For 19 crystals that contain cobalt, density and volume per atom were calculated with PBE using VASP. The results are tabulated below.

```
crystal       structure  density (g/cm³)  volume per atom (Å³)
MnCoB2           P2_1/m            6.994                  8.04
CoNiCu2            P2/m            8.880                 11.44
Fe14CoNi           Cmmm            8.088                 11.54
CrCo2ReP2        Pmn2_1            9.943                 11.64
Fe3Co2Pt           Imma           10.736                 12.39
Na2CoPbO4          C2/m            6.223                 12.55
Co3Cu2            P-3m1            7.926                 12.73
Al2CoCu2           Imm2            6.236                 12.78
CoNi3Si8           C2/m            4.828                 13.18
CoNiPd2           P-6m2           10.252                 13.38
V3Co4MoSi4        P-43m            6.122                 13.49
CoNi3Cu8          Pm-3m            7.404                 13.89
CoPt2Si6         I4/mmm            7.562                 15.07
Ta2CoMo         Heusler           13.650                 15.72
Al8CoCuRh2         Cmmm            4.596                 16.38
Co2Pd2Te2SeS       P3m1            8.111                 17.84
CoSb2            P2_1/c            8.204                 20.41
MnCoSb4            P2/m            7.804                 21.31
Cd3CoSe2S2         Amm2            4.986                 25.74
```

No clear link between the volume per atom and the density appears here. Density follows from the mean atomic mass in u divided by the volume per atom in Å³. The factor 1.6605 converts this to g/cm³. CoNi3Si8 and CoNiPd2 match closely in volume per atom, at 13.18 Å³ and 13.38 Å³, while their density values, 4.828 g/cm³ and 10.252 g/cm³, are clearly apart. These results say nothing about whether each crystal can be made, and some of them exist only as calculated structures.